Calculations with LDA in CP2K 2026.2 give the distance to the site's neighbours and change in volume per atom of the 9 indium-doped crystals listed here.

```
crystal     crystal structure                                                                defect  mean distance to neighbours (Å)  change in volume (%)
Si2Ge3Sn5                 R3m                                            In-doped, cell of 30 atoms                             2.70                −0.198
Si3Ge2Sn                 P3m1                                            In-doped, cell of 24 atoms                             2.53                −0.195
MgSnAsP            I2_12_12_1                                            In-doped, cell of 32 atoms                             2.57                 0.148
ZnCdSn2As4                I-4                                            In-doped, cell of 40 atoms                             2.63                 1.789
ZnCu2GeS4               I-42m                                            In-doped, cell of 40 atoms                             2.48                 2.284
Si2GeSn                    Pm   In-doped, +1.5% biaxial strain in the (010) plane, cell of 32 atoms                             2.58                −0.355
Si2Ge3Sn                 P3m1                                            In-doped, cell of 48 atoms                             2.54                −0.156
SiGeO4                    I-4  In-doped, +2.25% biaxial strain in the (001) plane, cell of 24 atoms                             2.01                 3.298
GeSiC2                  P-4m2                                            In-doped, cell of 32 atoms                             2.13                 2.226
```

The change in volume per atom and the distance to the site's neighbours broadly move in opposite directions: where the change in volume per atom is larger, the distance to the site's neighbours is mostly smaller. One counterexample is In-doped ZnCdSn2As4, whose change in volume per atom of 1.789 % is larger than that of In-doped Si3Ge2Sn (−0.195 %), although its distance to the site's neighbours, 2.63 Å, is larger than the 2.53 Å of In-doped Si3Ge2Sn. The change in volume per atom ranges from −0.355 % for In-doped Si2GeSn to 3.298 % for In-doped SiGeO4.